**Calculated volume per atom, formation energy and density for crystals of space group Pm that contain silicon**

So what's in the table: 10 crystals of space group Pm that contain silicon, with volume per atom, formation energy and density for each, worked out using PET-MAD-S 1.6 in UPET.

```
crystal     volume per atom (Å³)  formation energy (eV/atom)  density (g/cm³)
SiGe5N8                   11.965                     -0.3680             4.99
Si2C                      13.249                      0.5234             2.85
Si11C5                    14.318                      0.5153             2.67
Ti3TaSi3Ge                15.387                     -0.4376             6.49
Pt8Si5Ge3                 15.640                     -0.6059            12.73
Hf3Ta5Si8                 15.649                     -0.6246            11.04
Pt2SiGe                   15.801                     -0.5756            12.90
Si11Ge5                   20.937                      0.0179             3.33
Mg3In3Si2                 22.331                      0.0870             4.40
Si5SnAs8                  24.212                      0.1094             4.21
```

Formation energy and density mostly pull in opposite directions in this table. It doesn't hold for Pt2SiGe compared with Hf3Ta5Si8. Its formation energy is higher (-0.5756 eV/atom against -0.6246 eV/atom), yet its density, at 12.90 g/cm³, is higher than that of Hf3Ta5Si8, at 11.04 g/cm³.